## Films with (100) faces: electron affinity, minimum direct gap and ionisation energy

The table lists the electron affinity, minimum direct gap and ionisation energy of 14 films with (100) faces, which we calculate with revPBE+D3(BJ) in CP2K 2026.2. The structures come from a prior relaxation with PBEsol.

| crystal | crystal structure | film | electron affinity (eV) | minimum direct gap (eV) | ionisation energy (eV) |
|---|---|---|---|---|---|
| AlIn2Cu3O6(100) | C2/m | 21.1 Å | 5.39 | 0.26 | 5.609 |
| AlIn2BN4(100) | I-4 | 11.4 Å | 4.52 | 0.50 | 4.888 |
| Si2GeC(100) | Pmn2_1 | 8.5 Å | 4.33 | 0.76 | 4.684 |
| SiGeO4(100) | Pmn2_1 | 8.3 Å | 5.77 | 1.02 | 6.793 |
| MgHg2SeS2(100) | I-4m2 | 8.4 Å | 4.48 | 1.15 | 5.631 |
| Al2Ga2InAs5(100) | I-4m2 | 8.1 Å | 3.80 | 1.25 | 4.808 |
| Ga2InN3(100) | Cmc2_1 | 14.9 Å | 4.71 | 1.28 | 5.981 |
| SiSn(100) | Imm2 | 6.3 Å, H-capped | 3.06 | 1.46 | 4.524 |
| ZnGeN2(100) | Pna2_1 | 5.4 Å | 3.99 | 1.65 | 5.586 |
| K2HgO2(100) | I4/mmm | 3.9 Å | 0.82 | 1.75 | 2.573 |
| Ga2O3(100) | C2/m | 6.0 Å | 4.67 | 2.38 | 7.025 |
| MgSiO3(100) | C2/m | 20.7 Å | 3.18 | 3.28 | 6.419 |
| Al2O3(100) | C2/m | 5.7 Å | 2.60 | 4.41 | 6.978 |
| Mg3H2Cl4(100) | I4/mmm | 7.3 Å | 3.13 | 4.53 | 7.631 |

SiGeO4(100) has the largest electron affinity in the table (5.77 eV), and K2HgO2(100) has the smallest electron affinity (0.82 eV). Crystals with a larger electron affinity tend to have a smaller minimum direct gap, although the trend is not strict. Ga2O3(100) departs from this trend: its electron affinity is larger than that of Al2Ga2InAs5(100) (4.67 eV against 3.80 eV), yet its minimum direct gap is larger (2.38 eV against 1.25 eV).